## Sheets that contain tellurium: band gap and ionisation energy

Using LAK in VASP 6.6.1, I worked out the band gap and ionisation energy for 8 sheets that contain tellurium, and these calculated values make up the table below. All structures had first been relaxed with PBE+D3(BJ), and these relaxed structures were then used for the calculations.

```
crystal           form  band gap (eV)  ionisation energy (eV)
Sb2Te3        3 layers           0.20                     4.3
MnBi2Te4      2 layers           0.81                     4.6
BiSb3Te6      2 layers           0.55                     4.6
Bi2Te2Se      3 layers           0.70                     4.9
Sc2Te3        2 layers           0.69                     5.4
Ga2TeSe       2 layers           1.60                     5.6
Bi2TeSe2      3 layers           1.11                     5.7
InTe      single layer           2.11                     5.7
```

Of the crystals in the table, InTe has the largest band gap (2.11 eV) and Sb2Te3 has the smallest band gap (0.20 eV). On the whole, crystals with a higher ionisation energy also have a larger band gap, although the pattern is not perfect. Sc2Te3 and MnBi2Te4 are a case where the tendency fails, since Sc2Te3 has the higher ionisation energy (5.4 eV compared with 4.6 eV) but a band gap that is smaller (0.69 eV compared with 0.81 eV).